Table of density, mean nearest-neighbour distance and formation energy for crystals of space group P3m1

We calculate the density, mean nearest-neighbour distance and formation energy of 12 crystals of space group P3m1. We use PBE+D3(BJ) and run the calculations in VASP 6.6.1. The table below shows the results. Mean atomic mass is a property of the formula. It is not an output of the calculations.

| crystal | density (g/cm³) | mean nearest-neighbour distance (Å) | formation energy (eV/atom) | mean atomic mass (u) |
|---|---|---|---|---|
| ZrPt3Se4S4 | 7.89 | 2.49 | -0.680 | 93.38 |
| InAgBr4 | 5.49 | 2.82 | -0.624 | 90.38 |
| Ga3InN4 | 6.29 | 1.97 | -0.364 | 47.50 |
| AlGa2InTe4 | 5.25 | 2.64 | -0.279 | 98.96 |
| Bi8TeSe3 | 9.07 | 3.04 | -0.152 | 169.70 |
| In5Ag4Au3 | 10.90 | 2.93 | 0.045 | 133.04 |
| VW3Se7S | 8.48 | 2.50 | -0.634 | 98.94 |
| GaSbN2 | 5.83 | 2.03 | 0.169 | 54.87 |
| Zn2PI | 4.75 | 2.41 | -0.339 | 72.16 |
| Ti2ReWS8 | 5.64 | 2.41 | -0.962 | 60.19 |
| NbWSe3S | 7.62 | 2.52 | -0.769 | 90.95 |
| Zr2Pt2Se7S | 7.28 | 2.58 | -0.892 | 96.46 |

Ga3InN4 shows the smallest mean nearest-neighbour distance, 1.97 Å. Bi8TeSe3 shows the largest, 3.04 Å. Crystals with a higher mean atomic mass mostly have a larger mean nearest-neighbour distance as well. An exception is VW3Se7S against InAgBr4: VW3Se7S has the higher mean atomic mass of the two (98.94 u against 90.38 u), yet its mean nearest-neighbour distance of 2.50 Å is smaller than that of InAgBr4 (2.82 Å).